### Birefringence, formation energy and linear thermal expansion coefficient at 300 K of crystals of space group R-3m

This table holds calculated birefringence, formation energy and linear thermal expansion coefficient at 300 K for 9 crystals of space group R-3m. The method was PBEsol, run in Quantum ESPRESSO 7.5. The mean atomic mass is not a calculated result. It follows directly from the formula.

| crystal | birefringence, extraordinary less ordinary index | mean atomic mass (u) | formation energy (eV/atom) | linear thermal expansion at 300 K (×10⁻⁶/K) |
|---|---|---|---|---|
| InAlN2 | 0.13 | 42 | -0.4900 | 9.37 |
| MgGeN2 | -0.20 | 31 | -0.5075 | 8.97 |
| ScInN2 | -0.09 | 47 | -0.9498 | 9.43 |
| CaCN2 | 0.51 | 20 | -0.9541 | 9.29 |
| ScGaN2 | -0.06 | 36 | -1.1087 | 9.73 |
| LiGaO2 | -0.16 | 27 | -2.0568 | 14.50 |
| MgZnO2 | -0.02 | 30 | -2.0767 | 11.86 |
| LiHF2 | 0.10 | 11 | -2.3770 | 36.31 |
| LaOF | -0.08 | 58 | -3.9023 | 12.06 |

Crystals with a higher formation energy tend to have a smaller linear thermal expansion coefficient at 300 K. The rule is not strict. Compare InAlN2 and MgGeN2. InAlN2 has the higher formation energy, -0.4900 eV/atom against -0.5075 eV/atom. But its linear thermal expansion coefficient at 300 K, 9.37 ×10⁻⁶/K, is larger than the 8.97 ×10⁻⁶/K of MgGeN2. Split the table in two. The 5 crystals that contain nitrogen have a mean linear thermal expansion coefficient at 300 K of 9.36 ×10⁻⁶/K. The others have a mean of 18.68 ×10⁻⁶/K.